We report the work function and density of states near the Fermi level of 7 films that contain palladium, calculated at the r2SCAN level with GPAW. We used structures previously relaxed at the PBE level.

| crystal | crystal structure | film | work function (eV) | DOS within 0.2 eV of the Fermi level (states/eV per atom) |
|---|---|---|---|---|
| PdPtSi2(100) | Pmn2_1 | 5.3 Å | 4.734 | 0.40 |
| Pd3Te4I2(10-10) | – | 11 Å, I at the surface | 5.316 | 0.27 |
| LaPd2As2(100) | I4/mmm | 6.5 Å | 3.916 | 0.44 |
| LaPd2Ge2(100) | I4/mmm | 4.4 Å | 4.079 | 0.76 |
| PdSe2(001) | Pa-3 | 9.4 Å | 4.995 | 0.39 |
| PdGe(001) | Pnma | 6.3 Å | 4.453 | 0.49 |
| Pd2SiGe(100) | Pmn2_1 | 6.9 Å | 4.576 | 0.34 |

The work function ranges from 3.916 eV for LaPd2As2(100) to 5.316 eV for Pd3Te4I2(10-10). As a general tendency, the work function is smaller in crystals whose density of states near the Fermi level is higher. PdPtSi2(100) and Pd2SiGe(100) go against this trend: PdPtSi2(100) has the higher density of states near the Fermi level of the two (0.40 states/eV per atom against 0.34 states/eV per atom), yet its work function is larger (4.734 eV against 4.576 eV).